Table of ionisation energy, electron affinity and band gap for sheets that contain bismuth

I ran r2SCAN+D4 calculations in VASP 6.6.1 for 11 sheets that contain bismuth. The table gives their ionisation energy, electron affinity and band gap. The crystal structures had been relaxed beforehand with PBE+D3(BJ), a different method from the one used here.

<table>
<tr><th>crystal</th><th>form</th><th>ionisation energy (eV)</th><th>electron affinity (eV)</th><th>band gap (eV)</th></tr>
<tr><td>Bi2S3</td><td>single layer</td><td>6.65</td><td>5.2</td><td>1.456</td></tr>
<tr><td>Bi4Se5S</td><td>2 layers</td><td>5.79</td><td>5.0</td><td>0.750</td></tr>
<tr><td>Bi4Te3S3</td><td>2 layers</td><td>5.25</td><td>4.9</td><td>0.298</td></tr>
<tr><td>Bi2Se3</td><td>single layer</td><td>6.19</td><td>4.9</td><td>1.275</td></tr>
<tr><td>BiSb3Te3Se3</td><td>2 layers</td><td>4.88</td><td>4.7</td><td>0.154</td></tr>
<tr><td>Bi2TeSe2</td><td>2 layers</td><td>5.70</td><td>4.7</td><td>0.994</td></tr>
<tr><td>Bi2Sb4Te3Se6</td><td>2 layers</td><td>5.35</td><td>4.6</td><td>0.702</td></tr>
<tr><td>Bi2Te2S</td><td>3 layers</td><td>5.14</td><td>4.5</td><td>0.614</td></tr>
<tr><td>Bi4Te5Se</td><td>2 layers</td><td>5.18</td><td>4.5</td><td>0.725</td></tr>
<tr><td>Bi2Te3</td><td>3 layers</td><td>5.01</td><td>4.3</td><td>0.656</td></tr>
<tr><td>Bi2Sb4Te6Se3</td><td>2 layers</td><td>4.97</td><td>4.3</td><td>0.624</td></tr>
</table>

The band gap of Bi2S3 is the largest here, 1.456 eV. The band gap of BiSb3Te3Se3 is the smallest, 0.154 eV. Crystals with a higher ionisation energy mostly have a larger band gap as well. It is a tendency, not a strict rule. Compare Bi4Te3S3 with Bi2Te3. Bi4Te3S3 has the higher ionisation energy of the two, 5.25 eV against 5.01 eV. Its band gap is still smaller, 0.298 eV against 0.656 eV. 8 crystals in the table contain tellurium. Their mean band gap is 0.596 eV, against 1.160 eV for the others.